### Films with (110) faces: electron affinity, ionisation energy and band gap

The data set covers 16 films with (110) faces. Their electron affinity, ionisation energy and band gap are computed values, from HSEsol calculations run in VASP 6.6.1. Structures were taken as relaxed with PBEsol prior to the calculations reported here.

```
crystal,crystal structure,film,electron affinity (eV),ionisation energy (eV),band gap (eV)
CaCl2(110),fluorite,7.0 Å,1.43,6.904,5.476
NaCl(110),rock salt,15.8 Å,1.61,7.273,5.664
ScAlN2(110),P4/mmm,10.7 Å,1.90,4.336,2.434
K4NiPtH4(110),P4/mmm,8.5 Å,1.94,2.951,1.012
NaI(110),rock salt,11.3 Å,2.14,6.290,4.145
SrTe(110),rock salt,11.7 Å,2.49,4.563,2.074
SiO2(110),I-42d,5.3 Å,2.87,8.808,5.942
YScIn2N4(110),–,"9 Å, Y at the surface",3.09,3.735,0.649
Zn5Te2S3(110),–,"10 Å, Te at the surface",3.16,5.142,1.980
AlN(110),rock salt,8.6 Å,3.21,5.403,2.192
In3As2P(110),C222_1,11.4 Å,3.85,5.351,1.503
InP(110),zinc blende,12.5 Å,3.87,5.660,1.792
Cd2Ge2BiAs3(110),–,"8 Å, Bi at the surface",3.98,4.827,0.848
AlSb(110),zinc blende,8.7 Å,4.06,5.357,1.302
CdGeAs2(110),–,"8 Å, As at the surface",4.29,5.424,1.137
ZnSnSb2(110),I-42d,8.9 Å,4.40,4.900,0.498
```

- Of the crystals listed, ZnSnSb2(110) has the smallest band gap (0.498 eV) and SiO2(110) the largest (5.942 eV).
- There is a broad tendency for a larger band gap to go with a higher ionisation energy.
- ScAlN2(110) and CdGeAs2(110) go against this tendency. The band gap of ScAlN2(110) is larger (2.434 eV compared with 1.137 eV), but its ionisation energy, at 4.336 eV, is lower than the 5.424 eV of CdGeAs2(110).